Distance to the site's neighbours and change in volume per atom of point defects in crystals that contain lead, calculated values

We report the distance to the site's neighbours and change in volume per atom of 9 point defects in crystals that contain lead. Each value was calculated with SevenNet-0, as implemented in SevenNet.

| crystal | crystal structure | defect | mean distance to neighbours (Å) | change in volume (%) |
|---|---|---|---|---|
| TaPbSe2 | P-6m2 | 25% W | 2.59 | -1.75 |
| Li4GaAu2Pb | R3m | In-doped, cell of 32 atoms | 3.01 | -1.34 |
| Ta2Pb2O7 | Fd-3m | N-doped, cell of 44 atoms | 2.31 | -0.37 |
| PbTe | rock salt | Sb-doped, cell of 32 atoms | 3.23 | -0.35 |
| SrTi2PbO6 | P4mm | 12.5% Ta | 1.98 | -0.19 |
| SnPb4Te2Se3 | Cm | Bi-doped, cell of 30 atoms | 3.25 | 0.10 |
| CdPbSeS | R3m | In-doped, cell of 28 atoms | 2.78 | 0.11 |
| Pb3TeSe2 | P-3m1 | Bi-doped, −1.5% biaxial strain in the (0001) plane, cell of 24 atoms | 3.22 | 0.29 |
| PbClF | P6_3/mmc | 12.5% O | 2.29 | 1.89 |

Ordering the crystals by distance to the site's neighbours does not produce a recognizable trend in the change in volume per atom. Of the crystals in the table, PbClF with 12.5% O has the largest change in volume per atom (1.89 %) and TaPbSe2 with 25% W the smallest change in volume per atom (-1.75 %). N-doped Ta2Pb2O7 and PbClF with 12.5% O are close in distance to the site's neighbours (2.31 Å versus 2.29 Å) but differ clearly in change in volume per atom (-0.37 % versus 1.89 %).